**Point defects in crystals that contain sulfur and their calculated defect formation energy, outward shift of the neighbours and maximum shift of a host atom**

This table reports calculated defect formation energy, outward shift of the neighbours and maximum shift of a host atom for 10 point defects in crystals that contain sulfur. The calculations were made with PBE+D3(BJ) in VASP 6.6.1.

| crystal | crystal structure | defect | defect formation energy (eV) | mean outward shift of neighbours (Å) | max. shift of a host atom (Å) |
|---|---|---|---|---|---|
| Ga4Se3S | P3m1 | Se vacancy (site 3 of 3), −2.4% biaxial strain in the (0001) plane, cell of 31 atoms | 2.47 | -0.24 | 0.2 |
| SnSeS | P3m1 | Se vacancy (site 2 of 3), cell of 35 atoms | 1.38 | 0.01 | 0.6 |
| NbMoSe2S2 | P3m1 | Nb-on-Mo antisite, cell of 24 atoms | -0.59 | 0.03 | 0.0 |
| InS | P-6m2 | S-on-In antisite (site 1 of 2), cell of 32 atoms | 3.72 | -0.02 | 0.7 |
| Nb3WSeS7 | P3m1 | W-on-Nb antisite (site 3 of 3), cell of 36 atoms | 0.65 | -0.04 | 0.0 |
| TiSn2S6 | P-3m1 | Ti vacancy, cell of 35 atoms | 6.19 | -0.07 | 0.7 |
| TaNbPdS6 | Cm | S vacancy (site 2 of 6), cell of 26 atoms | 2.75 | 0.10 | 0.2 |
| WMoTe2S2 | P3m1 | Te-on-S antisite (next to 3 Mo), cell of 24 atoms | 1.20 | 0.09 | 0.1 |
| HfSnTe3S | Pm | S-on-Sn antisite, cell of 24 atoms | 1.00 | -0.14 | 0.2 |
| ZrHfSeS3 | P3m1 | Hf vacancy, cell of 23 atoms | 6.50 | 0.16 | 1.1 |

I find no clear connection between the defect formation energy and the outward shift of the neighbours of these crystals. The outward shift of the neighbours is largest for the Hf vacancy in ZrHfSeS3 and smallest for the Se vacancy in Ga4Se3S, with values of 0.16 Å and -0.24 Å.